Calculations with SevenNet-l3i5 in SevenNet give the formation energy, Poisson's ratio and Debye temperature of 12 crystals of space group R32, collected in the table.

```
crystal,formation energy (eV/atom),Poisson's ratio,elastic Debye temperature (K)
NaLiTa2O6,-2.66,0.2523,493
Al2PbB2O7,-2.50,0.3600,384
KBe2BH2O3,-1.75,0.2432,644
Ta2VN3,-1.07,0.2879,492
Ta2WN3,-0.80,0.2971,466
Mo3AsP2,-0.52,0.3373,402
NbCrWN3,-0.45,0.3510,452
Nb3V3As2,-0.34,0.3297,432
CrWMoN3,-0.34,0.3153,550
Hf3Mo3Sn2,-0.22,0.3573,250
IrRu5,-0.03,0.3666,362
PtRu5,0.01,0.3848,318
```

A higher Poisson's ratio mostly goes with a lower Debye temperature. Compared with Ta2VN3, CrWMoN3 has a higher Poisson's ratio, 0.3153 against 0.2879, and nevertheless a higher Debye temperature, 550 K against 492 K.